# Mean nearest-neighbour distance, work function and surface energy for films with (010) faces that contain arsenic

Set: 9 films with (010) faces that contain arsenic. Quantities: mean nearest-neighbour distance, work function and surface energy. Source: PBEsol calculations in the unnamed plane-wave code.

| crystal | crystal structure | film | mean nearest-neighbour distance (Å) | work function (eV) | surface energy (J/m²) |
|---|---|---|---|---|---|
| Al2GaBSb2As2(010) | Cm | 6.0 Å | 2.3173 | 5.068 | 0.699 |
| Ga2InAsP2(010) | Imm2 | 6.0 Å | 2.4014 | 5.138 | 0.857 |
| Nb4As3P(010) | Cm | 6.8 Å | 2.5311 | 4.097 | 2.296 |
| VCrAs2(010) | Pmc2_1 | 6.2 Å | 2.3473 | 3.373 | 2.498 |
| Ta2As3P(010) | Cm | 5.0 Å | 2.4932 | 4.533 | 1.943 |
| HfMoAs4(010) | Cm | 10.1 Å | 2.5513 | 4.495 | 1.648 |
| Nb2AsP(010) | Pc | 4.8 Å | 2.5075 | 4.756 | 1.964 |
| LiAuAsCl(010) | Pmmn | 9.5 Å | 2.4507 | 4.657 | 0.477 |
| GaNiPdAs(010) | Pmn2_1 | 16.9 Å | 2.3952 | 4.902 | 1.504 |

In most cases, where the surface energy is higher, the work function is smaller. The trend fails for Ga2InAsP2(010) against LiAuAsCl(010). Surface energy: 0.857 J/m² and 0.477 J/m². Work function: 5.138 eV and 4.657 eV. The work function of Ga2InAsP2(010) is larger despite the higher surface energy. The same break in the trend appears for Nb2AsP(010) and HfMoAs4(010). The surface energy of Nb2AsP(010) (1.964 J/m²) is higher than that of HfMoAs4(010) (1.648 J/m²). Even so, the work function of Nb2AsP(010) (4.756 eV) is larger than that of HfMoAs4(010) (4.495 eV).